This section records the minimum direct gap, effective hole mass and formation energy calculated for 10 crystals of space group P3m1. All values came from PBEsol calculations carried out in GPAW.

\begin{tabular}{lrrr}
\hline
crystal & minimum direct gap (eV) & hole mass (mₑ) & formation energy (eV/atom) \\
\hline
Zn2Sn2SeS3 & 1.2 & 0.499 & -0.4681 \\
BaBeTe2 & 1.1 & 0.702 & -0.5723 \\
Mg2Zn3CdSe6 & 1.0 & 0.382 & -0.8125 \\
Mg5Cd3S8 & 1.7 & 0.561 & -1.1287 \\
MgPbS2 & 1.5 & 0.628 & -0.8256 \\
InBN2 & 0.8 & 0.388 & 0.0541 \\
YScO3 & 4.0 & 0.871 & -3.5615 \\
Cd2PbTe3 & 1.1 & 0.518 & -0.2642 \\
Mg8Se3S5 & 2.6 & 0.741 & -1.3386 \\
MgZnCd4Te4Se2 & 0.5 & 0.196 & -0.5330 \\
\hline
\end{tabular}

On the whole, where the effective hole mass was larger, the minimum direct gap was larger too. Compared with Mg5Cd3S8, BaBeTe2 had a larger effective hole mass, 0.702 mₑ against 0.561 mₑ, and yet a smaller minimum direct gap, 1.1 eV against 1.7 eV, contrary to the tendency.